The table lists the calculated substitution energy, distance to the site's neighbours and density of states near the Fermi level of 9 zirconium-doped crystals, obtained with PBEsol in the unnamed plane-wave code.

```
crystal   crystal structure                      defect  substitution energy (eV)  mean distance to neighbours (Å)  DOS within 0.4 eV of the Fermi level (states/eV per atom)
YNbN2              P6_3/mmc  Zr-doped, cell of 32 atoms                      -0.8                           2.2732                                                       0.13
W4Si5Ge3                 Cm  Zr-doped, cell of 36 atoms                      -0.7                           2.7106                                                       0.22
Ta3Nb5N8                 Pm  Zr-doped, cell of 32 atoms                      -1.1                           2.2406                                                       0.23
La2Zn17                R-3m  Zr-doped, cell of 38 atoms                       1.2                           3.2165                                                       0.25
Ti3SeS2                  Cm  Zr-doped, cell of 36 atoms                       0.0                           2.5581                                                       0.33
MoP                 WC type  Zr-doped, cell of 36 atoms                      -0.7                           2.5131                                                       0.42
YSi2               I4_1/amd  Zr-doped, cell of 30 atoms                       0.8                           2.9969                                                       0.42
IrO2               P4_2/mnm  Zr-doped, cell of 24 atoms                      -6.6                           2.0515                                                       0.44
Ti3VSi4                Pmmm  Zr-doped, cell of 32 atoms                       0.3                           2.8017                                                       0.64
```

- In the table, the highest substitution energy belongs to Zr-doped La2Zn17 (1.2 eV) and the lowest substitution energy to Zr-doped IrO2 (-6.6 eV).
- The crystals with a higher substitution energy mostly also have a larger distance to the site's neighbours.
- Compared with Zr-doped W4Si5Ge3, Zr-doped Ti3SeS2 has the higher substitution energy (0.0 eV against -0.7 eV), yet its distance to the site's neighbours is smaller, at 2.5581 Å against 2.7106 Å.

Only neutral defects are treated, and atoms are exchanged with the pure elements.